The table lists the Debye temperature and volume per atom of 18 crystals that contain indium, calculated with MACE-MPA-0+D3(BJ) in MACE.

| crystal | structure | elastic Debye temperature (K) | volume per atom (Å³) |
|---|---|---|---|
| AlInO3 | R-3c | 465.2 | 10.038 |
| Sc3Al2Ga2InO12 | R3 | 634.9 | 10.409 |
| Sc5InN6 | C2/m | 791.1 | 11.383 |
| ScGa2InO6 | P-3m1 | 537.6 | 11.475 |
| Zn2AlGaIn2O8 | C2/m | 504.4 | 11.543 |
| LuAl2InO6 | Cm | 483.5 | 12.090 |
| YAl2InO6 | Cm | 513.8 | 12.495 |
| Ga2InN3 | Imm2 | 491.9 | 12.657 |
| Sc2InCu3O6 | C2/m | 383.4 | 13.260 |
| Y7ScIn4N12 | I4/mmm | 554.7 | 13.707 |
| ScInN2 | R3m | 389.8 | 15.048 |
| MgHfIn6O12 | C2 | 228.5 | 15.102 |
| GaInP2 | P3m1 | 317.7 | 23.087 |
| GaIn3As3P | Amm2 | 236.1 | 26.553 |
| Al3In3Sb3As2P | Cm | 238.9 | 27.683 |
| In3Sb3Te5SeS3 | Cm | 161.6 | 27.787 |
| In4As3P | P-43m | 225.3 | 27.957 |
| Al2In2Sb3P | Pmm2 | 230.4 | 29.022 |

The volume per atom ranges from 10.038 Å³ for AlInO3 to 29.022 Å³ for Al2In2Sb3P. Crystals with a higher Debye temperature tend to have a smaller volume per atom.

The tendency does not hold for Y7ScIn4N12 and AlInO3: the Debye temperature of Y7ScIn4N12 is higher (554.7 K against 465.2 K), but its volume per atom, 13.707 Å³, is larger than that of AlInO3, 10.038 Å³. A further exception is Al3In3Sb3As2P. Its Debye temperature of 238.9 K is higher than that of MgHfIn6O12 (228.5 K), yet its volume per atom of 27.683 Å³ is larger than the 15.102 Å³ of MgHfIn6O12. Although the Debye temperature of MgHfIn6O12 (228.5 K) is close to that of Al2In2Sb3P (230.4 K), their volume per atom differs clearly: 15.102 Å³ against 29.022 Å³. The 5 crystals that contain phosphorus have a mean volume per atom of 26.860 Å³, the others one of 13.615 Å³.